Below are 8 crystals of space group P-3m1 with their mean nearest-neighbour distance, maximum zone-centre phonon frequency without LO shift and minimum optical phonon frequency. Every value comes from an LDA calculation in VASP.

```
crystal	mean nearest-neighbour distance (Å)	max. phonon at Γ, no LO shift (cm⁻¹)	min. optical phonon at Γ (cm⁻¹)
BaPb2Bi2	3.219	86.03	28.08
LiAuSn2	2.697	410.62	105.85
CoAgSb2	2.596	213.17	94.16
NiRu2	2.569	266.08	111.00
LaYO3	2.320	552.51	75.22
HfMoN2	2.193	595.49	160.85
Lu2O3	2.174	565.34	110.51
Ga2O3	1.930	568.98	-79.00
```

The largest mean nearest-neighbour distance belongs to BaPb2Bi2 (3.219 Å), the smallest mean nearest-neighbour distance to Ga2O3 (1.930 Å). As a rule, though not without exceptions, a larger mean nearest-neighbour distance goes with a lower maximum zone-centre phonon frequency without LO shift in this table. LiAuSn2 and CoAgSb2 go against the tendency. With 2.697 Å against 2.596 Å, the mean nearest-neighbour distance of LiAuSn2 is larger, while its maximum zone-centre phonon frequency without LO shift, 410.62 cm⁻¹, is higher than that of CoAgSb2, 213.17 cm⁻¹. A negative value in the frequency column is an imaginary frequency by convention. It indicates that this form of the structure is not stable.